Crystals of space group Pmm2 that contain iridium and their calculated mean nearest-neighbour distance, density, lattice parameter b and maximum atomic spin moment

The following table gives mean nearest-neighbour distance, density, lattice parameter b and maximum atomic spin moment for 12 crystals of space group Pmm2 that contain iridium. The values were obtained from PBEsol calculations performed with VASP.

| crystal | mean nearest-neighbour distance (Å) | density (g/cm³) | b (Å) | max. spin moment of an atom (μB) |
|---|---|---|---|---|
| NbMnNiIr | 2.5769 | 12.3 | 3.69 | 2.660 |
| Co3Ir | 2.4866 | 13.4 | 4.05 | 1.683 |
| Fe2CoPt2Ir3 | 2.6097 | 17.8 | 3.80 | 2.862 |
| Fe2Ni4PtIr | 2.4917 | 12.9 | 3.67 | 2.922 |
| Ag3Ir | 2.7244 | 13.5 | 4.71 | 0.196 |
| Al5Cu2IrRu | 2.4627 | 6.3 | 4.24 | 0.531 |
| Al5Ni2IrRu | 2.4510 | 6.4 | 4.27 | 0.730 |
| Co7IrSi4 | 2.3020 | 9.1 | 4.77 | 0.223 |
| Ni3Ir | 2.5065 | 13.3 | 4.11 | 0.673 |
| Co2AgIr | 2.5440 | 13.2 | 4.19 | 1.806 |
| CoCu2RhIr2 | 2.5490 | 14.8 | 3.65 | 1.536 |
| Al5Ag2IrRu | 2.5245 | 6.6 | 4.29 | 0.616 |

In terms of maximum atomic spin moment, Fe2Ni4PtIr (2.922 μB) and Ag3Ir (0.196 μB) mark the two ends of the range. A larger lattice parameter b is, for the most part, accompanied by a smaller maximum atomic spin moment. The tendency does not hold for Fe2CoPt2Ir3 and CoCu2RhIr2. Although Fe2CoPt2Ir3 has a larger lattice parameter b (3.80 Å, against 3.65 Å for CoCu2RhIr2), its maximum atomic spin moment of 2.862 μB is larger than the 1.536 μB of CoCu2RhIr2. A mean maximum atomic spin moment of 0.626 μB is found for the 3 entries that contain ruthenium, as against 1.618 μB for the others. With lattice parameter b values of 3.67 Å and 3.65 Å, Fe2Ni4PtIr and CoCu2RhIr2 are close in this respect. Their maximum atomic spin moment, however, is 2.922 μB and 1.536 μB respectively.